The table lists the ionisation energy and band gap of 9 films that contain oxygen, calculated with LDA in Quantum ESPRESSO 7.5. Before these calculations, the structures had been relaxed with a different method, r2SCAN.

\begin{tabular}{lrrrr}
\hline
crystal & crystal structure & film & ionisation energy (eV) & band gap (eV) \\
\hline
BaGeO3(001) & P2\_12\_12\_1 & 19.3 Å & 5.5 & 3.324 \\
Y2O3(0001) & P-3m1 & 17.4 Å & 6.6 & 4.114 \\
V2O5(100) & Pmmn & 8.8 Å & 7.5 & 1.444 \\
CaSO4(001) & Cmcm & 3.5 Å & 7.1 & 4.817 \\
SnSiO4(010) & P2\_12\_12 & 9.8 Å & 7.4 & 1.871 \\
MgO(10-10) & wurtzite & 8.6 Å & 5.8 & 2.877 \\
SiO2(100) & rutile & 12.6 Å & 8.8 & 4.705 \\
Al2Ge2O7(001) & C2/c & 13.7 Å & 8.1 & 3.393 \\
SiGeO4(001) & P-42\_1m & 11.2 Å & 6.7 & 1.050 \\
\hline
\end{tabular}

Of the crystals listed, CaSO4(001) has the largest band gap, 4.817 eV, and SiGeO4(001) has the smallest, 1.050 eV. In this set of crystals, ionisation energy and band gap appear to be unrelated. Similar ionisation energies do not imply similar band gaps. Y2O3(0001) has an ionisation energy of 6.6 eV and SiGeO4(001) one of 6.7 eV, yet their band gaps are 4.114 eV and 1.050 eV.